## Results on birefringence and static permittivity for crystals that contain silicon

This report covers 14 crystals that contain silicon. Their birefringence and static permittivity were obtained from r2SCAN calculations carried out in the unnamed plane-wave code and are given in the following table. The mean atomic mass listed in the table is not a result of the calculations but follows directly from the chemical formula.

\begin{tabular}{lrrr}
\hline
crystal & birefringence, extraordinary less ordinary index & mean atomic mass (u) & static relative permittivity \\
\hline
VCoSi (half-Heusler) & 0.000 & 46.0 & 39 \\
HfSiO4 (F-43m) & 0.000 & 45.1 & 4 \\
HfSiO4 (I4\_1/amd) & 0.053 & 45.1 & 12 \\
SiSnC2 (P3m1) & 0.142 & 42.7 & 11 \\
AlAgSiS4 (I-4) & -0.015 & 41.6 & 7 \\
Sr2SiGeN4 (I-4) & -0.087 & 41.5 & 14 \\
SrSiO3 (cubic perovskite) & 0.000 & 32.7 & 21 \\
ZnSiO3 (R-3) & 0.025 & 28.3 & 12 \\
Ca2SiGeO6 (Fm-3m) & 0.000 & 27.7 & 25 \\
Mg4SiSnO8 (F-43m) & 0.000 & 26.6 & 9 \\
Mg2SiGeO6 (R3) & -0.066 & 24.5 & 10 \\
SiC (R3m) & 0.043 & 20.0 & 10 \\
SiO2 (I4\_1/amd) & -0.002 & 20.0 & 9 \\
SiO2 (rutile) & 0.047 & 20.0 & 11 \\
\hline
\end{tabular}

Within this set of crystals, the static permittivity gives no reliable indication of the birefringence. A distinction can be drawn between the 3 crystals that contain germanium, with a mean birefringence of -0.051, and the rest, with 0.027.